Below, the table shows the band gap and ionisation energy of 8 films with (11-20) faces that contain sulfur, as we calculate them with PBE in PySCF. We first relax all structures with PBEsol and then carry out the calculations on them.

```
crystal,crystal structure,film,band gap (eV),ionisation energy (eV)
CdS(11-20),wurtzite,10.3 Å,1.8,5.98
Cd2SeS(11-20),–,"8 Å, Se at the surface",1.9,5.88
CdHgS2(11-20),R3m,8.3 Å,1.2,5.77
Cd2TeS(11-20),P3m1,6.5 Å,1.9,5.61
CdHgTeS(11-20),–,"8 Å, Te at the surface",1.6,5.31
TlBiS2(11-20),R-3m,8.2 Å,1.4,4.70
Sn2TeS(11-20),R-3m,8.5 Å,0.7,4.49
SnPbTeS(11-20),R3m,8.6 Å,0.8,4.36
```

Taking the 5 crystals that contain cadmium as one group, we obtain a mean band gap of 1.7 eV. The other crystals give 1.0 eV. Most crystals follow one pattern here: the higher the ionisation energy, the larger the band gap. CdHgS2(11-20) does not follow this trend. Its ionisation energy is higher than that of CdHgTeS(11-20) (5.77 eV against 5.31 eV), but its band gap is smaller (1.2 eV against 1.6 eV).